# Crystals that contain copper: effective hole mass and minimum optical phonon frequency

VASP 6.6.1 calculations with PBEsol gave the effective hole mass and minimum optical phonon frequency of the 12 crystals that contain copper tabulated below.

```
crystal     structure  hole mass (mₑ)  min. optical phonon at Γ (cm⁻¹)
CuTeCN            R3m           0.316                           114.33
NaTiCuN2        P-4m2           1.449                           105.39
GaCuS2          I-42d           0.331                            84.50
AlCuSeS          Pmm2           0.405                            80.09
LaCuSO         P4/nmm           0.721                            69.64
CuBTe2          I-42d           0.210                            67.69
TaCu3As2I2       Cmm2           0.419                            57.51
Cu2IBr            R3m           0.371                            32.57
Ga2CuAuS4         I-4           0.243                            27.05
LaCuTeO        P4/nmm           0.399                            23.68
LuCuNCl          P3m1           1.993                           -89.38
NbCu3S2O2        Cmm2           1.277                          -107.65
```

Knowing the minimum optical phonon frequency says little here about the effective hole mass. CuTeCN has the highest minimum optical phonon frequency in the table (114.33 cm⁻¹), NbCu3S2O2 the lowest minimum optical phonon frequency (-107.65 cm⁻¹). Where a frequency in the table is negative, the mode is imaginary and the structure as given is not stable.